Table of volume per atom and density for crystals of space group Imma that contain sulfur

Calculations with PBEsol in GPAW give the volume per atom and density of the 16 crystals of space group Imma that contain sulfur shown in the table. Mean atomic mass is fixed by the formula and needs no calculation.

\begin{tabular}{lrrr}
\hline
crystal & mean atomic mass (u) & volume per atom (Å³) & density (g/cm³) \\
\hline
PdMoS4 & 55 & 19.093 & 4.8 \\
HfSnS4 & 71 & 22.819 & 5.2 \\
PdReS4 & 70 & 19.120 & 6.1 \\
Sn4Se3S & 93 & 25.492 & 6.1 \\
LiTaGaS4 & 55 & 19.143 & 4.8 \\
ZrSeS & 67 & 23.752 & 4.7 \\
Ge4Se3S & 70 & 20.774 & 5.6 \\
BaPdS2 & 77 & 21.777 & 5.9 \\
AlGaS3 & 39 & 17.960 & 3.6 \\
LiVGaS4 & 37 & 17.972 & 3.4 \\
CrCuSnS4 & 52 & 18.311 & 4.7 \\
MoS3 & 48 & 18.590 & 4.3 \\
CaTi2S4 & 38 & 20.664 & 3.0 \\
WS3 & 70 & 18.808 & 6.2 \\
PtMoS4 & 70 & 19.517 & 5.9 \\
Pb4Se3S & 137 & 27.640 & 8.2 \\
\hline
\end{tabular}

In most cases the volume per atom is larger where the mean atomic mass is higher. WS3 departs from this: its mean atomic mass is higher than that of CaTi2S4 (70 u against 38 u), yet its volume per atom is smaller (18.808 Å³ against 20.664 Å³).

The mean volume per atom is 24.415 Å³ for the 4 crystals that contain selenium and 19.481 Å³ for the remainder. The volume per atom increases steadily down the group: Ge4Se3S 20.774 Å³, Sn4Se3S 25.492 Å³, Pb4Se3S 27.640 Å³. Among these crystals the volume per atom is largest for Pb4Se3S (27.640 Å³) and smallest for AlGaS3 (17.960 Å³).